# Table of mean nearest-neighbour distance and in-plane Young's modulus for single layers that contain tellurium

Table lists 11 single layers that contain tellurium with mean nearest-neighbour distance and in-plane Young's modulus, calculated with PET-MAD-S 1.6 in UPET.

| crystal | mean nearest-neighbour distance (Å) | in-plane Young's modulus (N/m) |
|---|---|---|
| MoTe2 | 2.7287 | 85.9 |
| TaMoTe4 | 2.7575 | 60.3 |
| PbTe | 2.9741 | 34.9 |
| GeBi2Te4 | 3.0208 | 68.8 |
| GaInTe2 | 2.6458 | 48.9 |
| In2TeSe | 2.7184 | 45.6 |
| ReTeSe | 2.5658 | 4.4 |
| Ga2TeSe | 2.5065 | 63.0 |
| SnSb2Te4 | 3.0650 | 52.1 |
| Al2TeSe | 2.5225 | 63.5 |
| PbBi2Te4 | 3.1404 | 52.8 |

Range of in-plane Young's modulus: from 4.4 N/m for ReTeSe to 85.9 N/m for MoTe2. In this set, in-plane Young's modulus does not follow mean nearest-neighbour distance in any clear way. The mean nearest-neighbour distance of MoTe2 (2.7287 Å) is close to that of In2TeSe (2.7184 Å), but their in-plane Young's modulus values are 85.9 N/m and 45.6 N/m.